# Refractive index at 193 nm, band gap and reflectance at 589 nm of crystals that contain cadmium

Below are the refractive index at 193 nm, band gap and reflectance at 589 nm of 6 crystals that contain cadmium. The values come from r2SCAN+rVV10 calculations done in VASP 6.6.1, not from measurement.

| crystal | structure | refractive index at 193 nm | band gap (eV) | reflectance at 589 nm (%) |
|---|---|---|---|---|
| NaCdF3 | cubic perovskite | 1.5 | 3.2 | 3.1 |
| RbCdF3 | cubic perovskite | 1.8 | 3.9 | 4.2 |
| CdS | rock salt | 1.6 | 0.7 | 26.2 |
| CdHgS2 | P4/mmm | 1.3 | 0.0 | 29.8 |
| CdHg3S4 | Pm-3m | 1.2 | 0.0 | 32.1 |
| CdGeSe | P3m1 | 0.9 | 0.0 | 69.7 |

The mean band gap is 0.2 eV among the 3 crystals that contain sulfur and 2.4 eV among all others. In most cases, the crystal with the higher refractive index at 193 nm also has the larger band gap. Against the tendency, the band gap of CdS is smaller than that of NaCdF3 (0.7 eV against 3.2 eV), even though CdS has the higher refractive index at 193 nm (1.6 against 1.5).